Listed in the table are the ionisation energy, electron affinity and band gap of 6 films that contain lithium, computed with HSE06 using the VASP 6.6.1 code. The structures themselves come from an earlier relaxation with PBEsol, not from the method used for the properties.

<table>
<tr><th>crystal</th><th>crystal structure</th><th>film</th><th>ionisation energy (eV)</th><th>electron affinity (eV)</th><th>band gap (eV)</th></tr>
<tr><td>LiGaO2(100)</td><td>Pna2_1</td><td>5.4 Å</td><td>7.13</td><td>2.083</td><td>5.045</td></tr>
<tr><td>Li2Se(111)</td><td>antifluorite</td><td>10.3 Å</td><td>5.21</td><td>1.195</td><td>4.017</td></tr>
<tr><td>LiAlH4(110)</td><td>P-43m</td><td>5.7 Å</td><td>7.89</td><td>2.117</td><td>5.778</td></tr>
<tr><td>CaLiGaAs2(11-20)</td><td>P3m1</td><td>8.3 Å</td><td>4.50</td><td>3.198</td><td>1.304</td></tr>
<tr><td>NaLi5P2(11-20)</td><td>P3m1</td><td>4.3 Å</td><td>3.19</td><td>1.993</td><td>1.198</td></tr>
<tr><td>Na3Li2Zn5Sb5(100)</td><td>–</td><td>11 Å, Li at the surface</td><td>4.49</td><td>3.718</td><td>0.772</td></tr>
</table>

If you sort the table by ionisation energy, you will find that a higher ionisation energy generally means a larger band gap. Not every pair follows this pattern. Compare Na3Li2Zn5Sb5(100) and NaLi5P2(11-20): Na3Li2Zn5Sb5(100) has the higher ionisation energy, 4.49 eV to 3.19 eV, and still its band gap, 0.772 eV, is smaller than the 1.198 eV of NaLi5P2(11-20). The band gap ranges from 0.772 eV for Na3Li2Zn5Sb5(100) up to 5.778 eV for LiAlH4(110).